**Formation energy, net spin moment per atom and volume per atom of crystals that contain cobalt**

What the table holds is the formation energy, net spin moment per atom and volume per atom of 19 crystals that contain cobalt, and every value comes from a PBE calculation run in VASP.

```
crystal      structure  formation energy (eV/atom)  net moment per atom (μB)  volume per atom (Å³)
FeCo2           I4/mmm                        0.02                     1.920                 11.19
Co2Cu7P3         P-3c1                       −0.03                     0.000                 12.54
Fe3CoB2           Fmm2                       −0.30                     1.061                  8.89
MnFeCo2           Immm                        0.06                     2.178                 11.56
CoRu5            P-3m1                        0.05                     0.188                 13.33
Ta2CoW         Heusler                       −0.07                     0.263                 15.90
Ti4CoSi         P4/mcc                       −0.43                     0.000                 15.28
TaNb6Co6C8        P6/m                        0.10                     0.000                 11.33
Lu4Al16Co3      P4/mmm                       −0.46                     0.000                 17.15
VCoC2             Pnma                        0.24                     0.000                  8.14
Lu2Mn3Co4C3     P6/mmm                       −0.11                     0.558                 11.28
ScCo6Ge2Sn4     P6/mmm                       −0.24                     0.000                 15.09
Co2AgRu           P3m1                        0.30                     0.769                 13.43
CaCo6B4         P6/mmm                       −0.16                     0.064                 11.34
Ta7Co3B8        P6/mmm                       −0.69                     0.015                 10.85
Sc3Fe2CoSn3      P-62m                       −0.35                     0.326                 18.08
CoIrBi2O6         P4mm                       −0.80                     0.322                 13.25
LaGa3Co10         Fmm2                       −0.18                     0.833                 13.29
Co2SO             R-3m                       −0.25                     0.003                 11.17
```

As for net spin moment per atom and formation energy, I can't see a clear link between them in these numbers. Split the table into the 4 crystals that contain iron and the others, and the mean net spin moment per atom is 1.371 μB for the first group and 0.201 μB for the second. Now Sc3Fe2CoSn3 and CoIrBi2O6 are almost equal in net spin moment per atom, 0.326 μB and 0.322 μB, yet their formation energy differs clearly, −0.35 eV/atom against −0.80 eV/atom.

Whether all of these crystals can be made is not something these calculations show, and some are known only on paper.